Using SevenNet with SevenNet-l3i5, formation energy and elastic constant C11 were calculated for 18 crystals of space group P3m1. The table gives the results. Mean atomic mass follows from the chemical formula alone and is given for comparison.

```
crystal     formation energy (eV/atom)  C11 (GPa)  mean atomic mass (u)
LaYSc2O6                       −3.3782     188.38                    41
MgZn2SnO4                      −1.5729     134.23                    42
NaLiO2                         −1.1619      89.86                    15
Ti2TaMoCN3                     −0.8891     381.37                    53
TaNbN                          −0.8112     374.91                    96
Zn5Cd3S8                       −0.7214      88.51                    58
Al3As2P                        −0.5493     128.29                    44
NbVC                           −0.4099     294.98                    52
AlGaInP3                       −0.4063     114.75                    51
AuPdSnSb                       −0.3104     103.66                   136
Al6CoCu2Ag                     −0.2512     163.94                    46
Mn2HgTe2Se                     −0.2035      58.12                   107
TiAlCo8Mo2                     −0.1953     347.22                    62
Ga2Cu9Au                        0.0339     170.74                    76
Si3Ge3Sn2                       0.0941      93.45                    67
GeSnPb2                         0.1624      46.63                   151
In2Cu9Au                        0.1704     131.12                    83
TiSi2SnC2                       0.3479     183.73                    41
```

At 381.37 GPa, the elastic constant C11 of Ti2TaMoCN3 is the highest in the set, while GeSnPb2 sits at the bottom with 46.63 GPa. Within this set, the mean atomic mass cannot be read off from the elastic constant C11. Averaged over the 3 crystals that contain titanium, the elastic constant C11 is 304.11 GPa, against 145.44 GPa for the rest.